## Computed volume per atom and density of crystals of space group C2/m

Calculated volume per atom and density for 9 crystals of space group C2/m are given in the table. The calculations used EAM as implemented in LAMMPS 22 Jul 2025. For clarity, the mean atomic mass is derived from the formula and is not a calculated result.

| crystal | volume per atom (Å³) | mean atomic mass (u) | density (g/cm³) |
|---|---|---|---|
| MgPb | 25.867 | 115.8 | 7.431 |
| Ti2Mo3 | 16.386 | 76.7 | 7.775 |
| Fe6Co | 11.635 | 56.3 | 8.033 |
| FeCo2Ni3 | 11.082 | 58.3 | 8.736 |
| CoNi4 | 10.950 | 58.7 | 8.908 |
| CoNi5 | 10.941 | 58.7 | 8.914 |
| Ni8Pd3Pt | 12.225 | 82.0 | 11.137 |
| Ag3Au | 16.918 | 130.1 | 12.774 |
| TaW2Mo2 | 16.171 | 148.1 | 15.208 |

As a rule, though not without exceptions, a larger volume per atom goes together with a higher mean atomic mass in this table. An exception is Fe6Co: its volume per atom (11.635 Å³) is larger than that of CoNi5 (10.941 Å³), yet its mean atomic mass (56.3 u) is lower than that of CoNi5 (58.7 u). A comparison of MgPb with TaW2Mo2 also runs against the trend. With 25.867 Å³ against 16.171 Å³, MgPb has the larger volume per atom, but its mean atomic mass of 115.8 u is lower than that of TaW2Mo2, which is 148.1 u. Ti2Mo3 and TaW2Mo2 are practically equal in volume per atom (16.386 Å³, 16.171 Å³) yet differ clearly in mean atomic mass (76.7 u, 148.1 u).